Maximum atomic spin moments for crystals of three elements

This table collects calculated maximum atomic spin moments for 10 crystals of three elements, obtained with r2SCAN as implemented in VASP. Before these calculations, all structures had been relaxed with PBE+U. The column of mean atomic mass derives from the chemical formula rather than from the calculations.

```
crystal,structure,max. spin moment of an atom (μB),mean atomic mass (u)
V4O3F9,C2,1.45,26
KV2F7,Cmmm,1.87,27
LiCr8O13,R-3,2.83,29
ScMnO3,P6_3cm,3.65,30
V3Zn2O8,P31c,1.01,32
Mn5NiO8,P1,4.41,33
ZnNi4O7,C2/c,1.78,34
Ba2Ni7F18,P-1,1.75,38
Zr2CoO5,Cmcm,2.69,40
CoBi3O6,P1,2.72,78
```

Among these crystals, the largest maximum atomic spin moment belongs to Mn5NiO8, at 4.41 μB, and the smallest to V3Zn2O8, at 1.01 μB. Between maximum atomic spin moment and mean atomic mass, the table shows no evident trend.